Surface energy and mean nearest-neighbour distance in films that contain iridium, computed values

Here you find calculated surface energy and mean nearest-neighbour distance for 18 films that contain iridium. The method is PET-OMat-S, and the program is UPET 0.3.1.

| crystal | crystal structure | film | surface energy (J/m²) | mean nearest-neighbour distance (Å) |
|---|---|---|---|---|
| IrSn4(110) | Ccce | 5.6 Å | 0.47 | 2.6736 |
| Ir3W(10-11) | P6_3/mmc | 12.9 Å | 3.12 | 2.6711 |
| GaIr(110) | CsCl type | 4.3 Å | 1.41 | 2.6546 |
| PdIr4(100) | C2/m | 11.9 Å | 2.42 | 2.6502 |
| IrSn(10-10) | NiAs type | 3.5 Å | 1.23 | 2.6301 |
| Ir5Ru(010) | C2/m | 4.0 Å | 2.84 | 2.5657 |
| LaIr2Si2(100) | P4/nmm | 8.4 Å | 1.42 | 2.5585 |
| Al2CoIr(110) | Heusler | 4.1 Å | 2.03 | 2.5487 |
| Ni2AuIr(110) | Pmmm | 4.3 Å | 1.59 | 2.5378 |
| LiIr3(100) | Imm2 | 4.0 Å | 2.47 | 2.5308 |
| NbIrSi(001) | Pnma | 7.3 Å | 2.63 | 2.4874 |
| Ga3Co2Ir(110) | P4/mmm | 8.3 Å | 1.26 | 2.4869 |
| Co2Ir(001) | C2/c | 4.2 Å | 2.07 | 2.4866 |
| TiIrSi2(100) | Pmn2_1 | 3.9 Å | 1.43 | 2.4701 |
| CoAgIr(100) | Imm2 | 5.4 Å | 1.79 | 2.4065 |
| Ti2AlCo2Ir(010) | Amm2 | 3.8 Å | 1.91 | 2.3908 |
| PtIrSiGe(010) | P2_1/m | 7.2 Å | 1.49 | 2.3905 |
| IrWO5(010) | Amm2 | 9.8 Å | 0.70 | 1.9021 |

The mean nearest-neighbour distance is largest for IrSn4(110) (2.6736 Å) and smallest for IrWO5(010) (1.9021 Å). We find no clear link between surface energy and mean nearest-neighbour distance in this data.